### Results for point defects in crystals that contain copper: defect formation energy and maximum gap near the Fermi level

Using VASP 6.6.1 with r2SCAN, I calculated the defect formation energy and maximum gap near the Fermi level of 13 point defects in crystals that contain copper, as listed below.

```
crystal     crystal structure                                                     defect  defect formation energy (eV)  max. gap near the Fermi level (eV)
GaInCu2O4                Pmma  O vacancy (next to 1 Cu, 2 Ga and 1 In), cell of 31 atoms                          4.05                                1.24
KCuH3                  I4/mcm                               Cu vacancy, cell of 29 atoms                          0.64                                1.10
Cu2ZnSnS4                 I-4                               Sn vacancy, cell of 31 atoms                          3.41                                0.56
CuAgBr2                 P-4m2                        Ag-on-Cu antisite, cell of 32 atoms                         -0.14                                0.76
AlCuCl4                 P-42c                               Cu vacancy, cell of 23 atoms                          0.51                                3.99
InCuGeSe4                 I-4                               In vacancy, cell of 34 atoms                          3.55                                1.00
CuP2                   P2_1/c                  P vacancy (4-fold site), cell of 23 atoms                          2.57                                0.58
CuIrGeS4                 Imma                         S-on-Ir antisite, cell of 28 atoms                          4.25                                0.24
CuI               zinc blende                           I interstitial, cell of 33 atoms                          2.46                                1.58
InCuSe2                 P-4m2                               Cu vacancy, cell of 31 atoms                          0.46                                0.26
CuGeF6                    P-1                  F vacancy (site 2 of 3), cell of 31 atoms                          3.77                                1.85
Na2Cu2TeO6               C2/m                               Na vacancy, cell of 32 atoms                          4.08                                0.86
ZnCu2GeS4               I-42m                          Cu interstitial, cell of 33 atoms                          2.24                                0.54
```

- Of all the crystals in the table, the S-on-Ir antisite in CuIrGeS4 came out with the highest defect formation energy, 4.25 eV, while the Ag-on-Cu antisite in CuAgBr2 came out with the lowest defect formation energy, -0.14 eV.
- The defect formation energy did not follow the maximum gap near the Fermi level in any clear way here.
- For the 4 crystals that contain germanium, the defect formation energy averaged 3.45 eV, compared with 2.00 eV for the remaining ones.

The energies refer to neutral defects, with the pure elements as the source and sink of atoms.